## Computed band gap and electron affinity of selected films that contain tellurium

This brief collects calculated values of band gap and electron affinity for 10 films that contain tellurium. All calculations were done with WC in GPAW. The structures used here come from an earlier relaxation with PBEsol.

```json
[
  {"crystal": "Sb4Te5Se(010)", "crystal structure": "C2/m", "film": "8.5 Å", "band gap (eV)": 0.59, "electron affinity (eV)": 4.174},
  {"crystal": "Ge3TeSeS(11-20)", "crystal structure": "P3m1", "film": "7.9 Å", "band gap (eV)": 0.76, "electron affinity (eV)": 3.960},
  {"crystal": "Mg2ZnHg2Te5(010)", "crystal structure": "Cm", "film": "6.8 Å", "band gap (eV)": 1.49, "electron affinity (eV)": 3.750},
  {"crystal": "Zn2TeS(11-20)", "crystal structure": "R3m", "film": "6.1 Å", "band gap (eV)": 1.80, "electron affinity (eV)": 3.728},
  {"crystal": "SnPbTe2(11-20)", "crystal structure": "R-3m", "film": "4.5 Å", "band gap (eV)": 0.91, "electron affinity (eV)": 3.545},
  {"crystal": "Mg3Te2S(11-20)", "crystal structure": "P-3m1", "film": "4.0 Å", "band gap (eV)": 1.68, "electron affinity (eV)": 3.531},
  {"crystal": "CdTe(10-10)", "crystal structure": "wurtzite", "film": "4.0 Å", "band gap (eV)": 1.95, "electron affinity (eV)": 3.354},
  {"crystal": "TeO2(101)", "crystal structure": "P4_12_12", "film": "12.2 Å", "band gap (eV)": 2.43, "electron affinity (eV)": 3.304},
  {"crystal": "Sb4Te3Se3(010)", "crystal structure": "C2/m", "film": "4.1 Å", "band gap (eV)": 1.33, "electron affinity (eV)": 3.303},
  {"crystal": "Mg3HgTe2S2(11-20)", "crystal structure": "P3m1", "film": "4.3 Å", "band gap (eV)": 2.75, "electron affinity (eV)": 3.171}
]
```

Crystals with a larger electron affinity tend to have a smaller band gap. For Zn2TeS(11-20) and Sb4Te3Se3(010), the relation is reversed. The electron affinity of Zn2TeS(11-20) is larger (3.728 eV against 3.303 eV), but its band gap is larger (1.80 eV against 1.33 eV).

Compare TeO2(101) (electron affinity 3.304 eV, band gap 2.43 eV) with Sb4Te3Se3(010) (electron affinity 3.303 eV, band gap 1.33 eV): the first property is nearly equal, the second is not. The band gap is largest for Mg3HgTe2S2(11-20) and smallest for Sb4Te5Se(010), with values of 2.75 eV and 0.59 eV. The mean band gap is 0.89 eV among the 3 crystals that contain selenium and 1.86 eV among those that do not.